For 10 crystals that contain mercury, the volume per atom and density listed here were calculated with WC, using SIESTA. Unlike the other columns, the mean atomic mass comes from the formula, not from the calculations.

| crystal | structure | volume per atom (Å³) | mean atomic mass (u) | density (g/cm³) |
|---|---|---|---|---|
| HgZnTe2 | R3m | 30.8 | 130.29 | 7.02 |
| HgSe2 | Pa-3 | 25.0 | 119.51 | 7.95 |
| HgCdSe2 | R3m | 29.2 | 117.74 | 6.69 |
| Li2HgPb | P6_3/mmc | 22.6 | 105.42 | 7.75 |
| Na2HgSI | P4/mmm | 29.8 | 81.11 | 4.52 |
| Mg4ZnHgAs4 | P3m1 | 20.7 | 66.29 | 5.31 |
| Cu2HgGeS4 | I-42m | 19.8 | 66.07 | 5.54 |
| Na2HgCl3 | P-3m1 | 23.4 | 58.82 | 4.17 |
| Mg3HgSeS3 | P3m1 | 24.6 | 56.08 | 3.78 |
| NaHgH3 | cubic perovskite | 12.1 | 45.32 | 6.20 |

At the top of the range in density stands HgSe2 with 7.95 g/cm³, while Mg3HgSeS3, with 3.78 g/cm³, sits at the bottom. Crystals with a higher density mostly have a higher mean atomic mass as well. An exception appears with NaHgH3 and Na2HgSI. Although NaHgH3 has the higher density (6.20 g/cm³ against 4.52 g/cm³), its mean atomic mass of 45.32 u is lower than the 81.11 u of Na2HgSI. Density is mean atomic mass over volume per atom, so Na2HgSI, whose atoms occupy 29.8 Å³ against 12.1 Å³, is less dense than NaHgH3 even though its atoms are heavier. Averaged over the 3 crystals that contain sulfur, the density comes to 4.61 g/cm³, while the others average 6.44 g/cm³. Not all of these crystals are necessarily makeable, and calculations of this kind do not settle the question. Some exist only on paper.